# Computed band gap and ionisation energy across films that contain indium

Here are 11 films that contain indium with their band gap and ionisation energy, all calculated with PBEsol in CP2K 2026.2. The structures come from an earlier relaxation with r2SCAN, not with the method used here.

```
crystal	crystal structure	film	band gap (eV)	ionisation energy (eV)
InGaZnO4(11-20)	R3m	6.6 Å	1.5	6.355
AlGa2InP4(010)	Cm	5.9 Å	1.2	5.807
In2O3(0001)	R-3c	4.8 Å	1.1	5.626
Al2In3As3P2(11-20)	R3m	4.1 Å	1.8	5.618
In3P2N(11-20)	P3m1	7.9 Å	0.7	5.304
Ga3In2As4P(11-20)	R3m	6.1 Å	0.4	5.042
GaInAs2(11-20)	P3m1	10.4 Å	0.9	5.006
Ga2In3As3P2(11-20)	R3m	8.3 Å	1.1	4.994
AlInCu2O4(10-10)	P-3m1	10.6 Å	0.2	4.926
Sc4InN5(010)	Immm	9.0 Å	0.7	4.011
Na3In2CoO6(010)	C2/m	14.1 Å	0.5	3.743
```

Of all the crystals here, InGaZnO4(11-20) comes out with the highest ionisation energy (6.355 eV), while Na3In2CoO6(010) has the lowest (3.743 eV). The band gap and the ionisation energy mostly go together. A larger band gap usually comes with a higher ionisation energy. Ga2In3As3P2(11-20) and In3P2N(11-20) go against this: Ga2In3As3P2(11-20) has the larger band gap (1.1 eV against 0.7 eV), yet its ionisation energy is lower, 4.994 eV against 5.304 eV.